The table below lists the minimum direct gap, ionisation energy and electron affinity of 18 films that contain indium. All values were calculated with PBEsol in GPAW 26.7.0. The crystal structures themselves come from an earlier relaxation with PBE, a separate method.

| crystal | crystal structure | film | minimum direct gap (eV) | ionisation energy (eV) | electron affinity (eV) |
|---|---|---|---|---|---|
| SrIn2SbP(11-20) | P6_3mc | 8.8 Å | 0.34 | 3.7 | 3.4 |
| YScInN3(110) | I4mm | 7.1 Å | 0.73 | 3.8 | 3.1 |
| In2SbP(110) | – | 8 Å, Sb at the surface | 0.60 | 4.3 | 3.7 |
| In3SbAsP(100) | Imm2 | 6.6 Å | 0.63 | 4.6 | 4.4 |
| GaIn2Sb2As(010) | Cm | 6.7 Å | 0.75 | 4.7 | 4.3 |
| InCuTe2(110) | I-42d | 6.7 Å | 0.83 | 4.9 | 4.4 |
| InAs(110) | zinc blende | 8.7 Å | 0.76 | 4.9 | 4.2 |
| Ga2InAs3(010) | Imm2 | 6.2 Å | 0.90 | 4.9 | 4.7 |
| AlInSbN3(100) | – | 10 Å, Sb at the surface | 1.83 | 5.0 | 3.2 |
| GaIn4As5(100) | Imm2 | 4.3 Å | 1.63 | 5.1 | 3.6 |
| In2AsP(11-20) | R3m | 8.6 Å | 0.96 | 5.1 | 4.1 |
| In2CO(11-20) | P3m1 | 3.7 Å | 0.86 | 5.2 | 4.8 |
| GaInSbP(11-20) | R3m | 4.3 Å | 1.64 | 5.2 | 3.6 |
| InP(110) | zinc blende | 10.5 Å | 1.00 | 5.2 | 4.2 |
| AlIn2AsP2(11-20) | P3m1 | 8.3 Å | 1.35 | 5.3 | 4.0 |
| GaInAsP(11-20) | P3m1 | 6.2 Å | 1.42 | 5.4 | 4.3 |
| Ga4InP5(100) | Imm2 | 7.9 Å | 1.27 | 5.4 | 4.1 |
| AgInTe2(110) | I-42d | 4.6 Å | 1.50 | 5.5 | 4.0 |

- The minimum direct gap runs from 0.34 eV for SrIn2SbP(11-20) up to 1.83 eV for AlInSbN3(100).
- As a general tendency, the ionisation energy is higher where the minimum direct gap is larger.
- AlInSbN3(100) and Ga4InP5(100) go against this. With 1.83 eV, AlInSbN3(100) has the larger minimum direct gap (for Ga4InP5(100) it is 1.27 eV), but the ionisation energy of AlInSbN3(100), 5.0 eV, is lower than that of Ga4InP5(100), 5.4 eV.